### Maximum atomic spin moments for crystals that contain oxygen: calculated values

Here we have 16 crystals that contain oxygen. Their maximum atomic spin moments were computed with r2SCAN, using VASP. The structures used here had already been relaxed with PBE+U. The mean atomic mass in the table is not a calculated result: it follows directly from the chemical formula.

| crystal | mean atomic mass (u) | max. spin moment of an atom (μB) |
|---|---|---|
| ZrTa2CoO8 (P2) | 53 | 2.71 |
| BaSr2V6O18 (C222) | 34 | 0.00 |
| VCdB2O6 (P-1) | 28 | 1.01 |
| NaCo4BiO7 (Cmc2_1) | 45 | 2.63 |
| Li2VNi3O8 (P2/c) | 26 | 0.88 |
| Sr3Mn4CdO8 (Pmmm) | 45 | 3.89 |
| MnFe3SnO7 (P6_3) | 38 | 3.66 |
| KV4Ni3O12 (R-3) | 31 | 1.63 |
| K2CoGe2O6 (C222_1) | 34 | 2.64 |
| Sr8Mn3RuO16 (I4/mmm) | 44 | 3.25 |
| CrS2O6 (P2_1/c) | 24 | 2.76 |
| CaCo3Pt4O12 (Im-3) | 59 | 2.58 |
| Rb6Ni2O5 (P4_2/mnm) | 55 | 1.38 |
| Li3Cr2Fe2O8 (C2/m) | 24 | 4.09 |
| KVGe3O9 (P-6c2) | 32 | 0.00 |
| MgNi2Ge2O8 (P-3c1) | 32 | 1.96 |

There is no obvious pattern linking the mean atomic mass to the maximum atomic spin moment in these results. If we split the table, the 5 crystals that contain vanadium average 0.70 μB in maximum atomic spin moment, the remaining ones 2.87 μB.